The table collects the calculated distance to the site's neighbours, substitution energy, change in volume per atom and maximum atomic spin moment of 9 point defects in crystals that contain tantalum, obtained with r2SCAN as implemented in the unnamed plane-wave code.

| crystal | crystal structure | defect | mean distance to neighbours (Å) | substitution energy (eV) | change in volume (%) | max. spin moment of an atom (μB) |
|---|---|---|---|---|---|---|
| Ba4Ta2O9 | P6_3/m | Mo-doped, cell of 30 atoms | 1.8660 | 3.98 | -0.724 | 0.4 |
| TaNb2Co3 | P4/mmm | W-doped, cell of 24 atoms | 2.6317 | 0.77 | -0.679 | 1.7 |
| TaBiO4 | P-1 | Ge-doped, cell of 24 atoms | 2.4246 | 1.49 | -0.571 | 0.2 |
| TaNbC2 | R-3m | Mn-doped, cell of 28 atoms | 2.2085 | 2.11 | -0.554 | 3.3 |
| TaNO | C2/m | Ir-doped, cell of 36 atoms | 2.0013 | 8.02 | -0.432 | 0.7 |
| MgTa2O6 | P4_2/mnm | Cu-doped, cell of 36 atoms | 2.1030 | 5.29 | 0.007 | 0.7 |
| Lu2TaNbO8 | P2 | N-doped, cell of 24 atoms | 1.9896 | 5.32 | 0.647 | 0.5 |
| Ta2O5 | C2/c | In-doped, cell of 28 atoms | 2.1272 | 9.10 | 2.809 | 0.8 |
| YTaO4 | P2/c | Sr-doped, cell of 24 atoms | 2.5094 | 4.88 | 3.281 | 0.1 |

Crystals with a higher substitution energy tend to have a larger change in volume per atom as well. Counter to the trend, Ir-doped TaNO shows a change in volume per atom of -0.432 %, which is smaller than the 3.281 % found for Sr-doped YTaO4, even though Ir-doped TaNO has the higher substitution energy (8.02 eV against 4.88 eV). The highest substitution energy in the table is found for In-doped Ta2O5 (9.10 eV), and the lowest substitution energy for W-doped TaNb2Co3 (0.77 eV). A mean substitution energy of 2.73 eV is obtained for the 3 crystals that contain niobium, and one of 5.46 eV for the rest.